Tin interstitials: maximum shift of a host atom and defect formation energy

We start with a table of 11 tin interstitials. Its columns show the maximum shift of a host atom and defect formation energy, each calculated with UPET at the PET-OMat-S level.

| crystal | crystal structure | defect | max. shift of a host atom (Å) | defect formation energy (eV) |
|---|---|---|---|---|
| Sn4Se3S5 | Cm | Sn interstitial, cell of 25 atoms | 0.300 | −0.015 |
| SiGe2Sn3N8 | Pm | Sn interstitial, cell of 29 atoms | 0.508 | 2.186 |
| BaSnO3 | cubic perovskite | Sn interstitial, cell of 36 atoms | 1.143 | 7.936 |
| Si3Sn | C2/m | Sn interstitial, cell of 33 atoms | 1.418 | 1.388 |
| PdSnS | Pca2_1 | Sn interstitial, cell of 25 atoms | 1.508 | 3.135 |
| Si4SnC5 | I-4m2 | Sn interstitial, cell of 51 atoms | 1.628 | 10.059 |
| Ca6GeSnO2 | Fm-3m | Sn interstitial, cell of 31 atoms | 1.802 | 2.183 |
| Si3Ge4Sn | I-42m | Sn interstitial, cell of 33 atoms | 2.399 | 3.374 |
| Si4GeSn3 | P-43m | Sn interstitial, cell of 33 atoms | 2.594 | 2.488 |
| Sc2Au2GeSn | P-4m2 | Sn interstitial, cell of 25 atoms | 2.693 | 1.867 |
| AgSn2 | fluorite | Sn interstitial, cell of 25 atoms | 3.498 | 0.699 |

Of the crystals in the table, the Sn interstitial in AgSn2 has the largest maximum shift of a host atom, at 3.498 Å, and the Sn interstitial in Sn4Se3S5 has the smallest, at 0.300 Å. Knowing the maximum shift of a host atom of a crystal in this table tells us little about its defect formation energy.

All defects here are neutral. Their energies refer to atoms exchanged with the pure elements.